Calculated minimum direct gaps for crystals of space group R3

For 13 crystals of space group R3 we have calculated the minimum direct gaps with mBJ, using VASP, and the results are collected in the following table. The geometries entering these calculations come from a prior relaxation with PBE. We should add that the mean atomic mass does not come from the calculations, since it is fixed by the chemical formula alone.

```
crystal     minimum direct gap (eV)  mean atomic mass (u)
Sc2GaInSe6                    1.147                  74.8
GaIn2BiO6                     3.413                  60.4
CrAg6SiO8                     1.007                  53.5
NbAgWO6                       2.062                  53.4
Fe2SnPbO6                     1.661                  53.4
Zr3Sn3N8                      2.119                  53.0
TiCd2GeO6                     3.918                  44.1
Li2NbBiO6                     2.503                  41.2
Al3GaS6                       3.058                  34.3
Zr3Si3N8                      3.202                  33.6
Li2NbSbO6                     4.088                  32.5
Li2NbAsO6                     4.058                  27.8
Li2NbPO6                      4.290                  23.4
```

The minimum direct gap ranges from 1.007 eV for CrAg6SiO8 up to 4.290 eV for Li2NbPO6. The table suggests that the mean atomic mass generally runs against the minimum direct gap: crystals whose minimum direct gap is larger mostly have a mean atomic mass that is lower.

Looking closely, GaIn2BiO6 and Zr3Sn3N8 do not fit the pattern. The minimum direct gap is 3.413 eV for GaIn2BiO6 and 2.119 eV for Zr3Sn3N8, while the mean atomic mass is 60.4 u for GaIn2BiO6 and 53.0 u for Zr3Sn3N8, so the mean atomic mass of GaIn2BiO6 is higher. Consider Li2NbPO6 4.290 eV, Li2NbAsO6 4.058 eV, Li2NbSbO6 4.088 eV, Li2NbBiO6 2.503 eV. Here one element moves down its group of the periodic table, and the minimum direct gap goes up at some steps and down at others. We should keep in mind that such calculations say nothing about whether every one of these crystals can be made. Some of them are known only on paper.